Worked example with crystals of space group P-3m1 that contain oxygen: density and band gap

The table below lists the density and band gap of 12 crystals of space group P-3m1 that contain oxygen, all calculated with LDA in VASP.

| crystal | density (g/cm³) | band gap (eV) |
|---|---|---|
| Y2Ge2O5 | 5.3 | 0.39 |
| Sr3ZrTi2O9 | 5.4 | 2.17 |
| ReMo2O9 | 5.4 | 0.00 |
| Y2O3 | 5.8 | 4.12 |
| ZnCu2SnO4 | 6.2 | 0.00 |
| LaYO3 | 6.4 | 3.58 |
| ZnIn2SnO4 | 6.5 | 0.00 |
| GaInCu2O4 | 6.5 | 0.65 |
| La2O3 | 7.0 | 3.73 |
| ZnAg2SnO4 | 7.2 | 0.00 |
| SrAu2SnO4 | 8.4 | 0.00 |
| Ce2HfO6 | 8.5 | 1.72 |

In this set of crystals, the band gap does not tell us much about the density. The two show no clear connection.